# Results for films with (100) faces: mean nearest-neighbour distance and surface energy

The following table gives the mean nearest-neighbour distance and surface energy for 7 films with (100) faces. The values are results of SevenNet-0+D3(BJ) calculations run in SevenNet 0.13.0.

| crystal | crystal structure | film | mean nearest-neighbour distance (Å) | surface energy (J/m²) |
|---|---|---|---|---|
| MgZn2O3(100) | Cmc2_1 | 4.9 Å | 1.914 | 1.229 |
| SrSnN2(100) | P4/nmm | 6.0 Å | 2.188 | 1.084 |
| Sc3AlIn2N6(100) | C2/m | 13.5 Å | 2.155 | 1.025 |
| GaPO4(100) | I-4 | 9.9 Å | 1.593 | 0.910 |
| HfSiO4(100) | I-4m2 | 5.6 Å | 1.771 | 0.812 |
| AlInO3(100) | C2/m | 6.3 Å | 1.863 | 0.623 |
| BaIF(100) | P4/nmm | 9.2 Å | 2.903 | 0.407 |

Within this set, the mean nearest-neighbour distance shows no evident dependence on the surface energy. The surface energy ranges from 0.407 J/m² for BaIF(100) to 1.229 J/m² for MgZn2O3(100).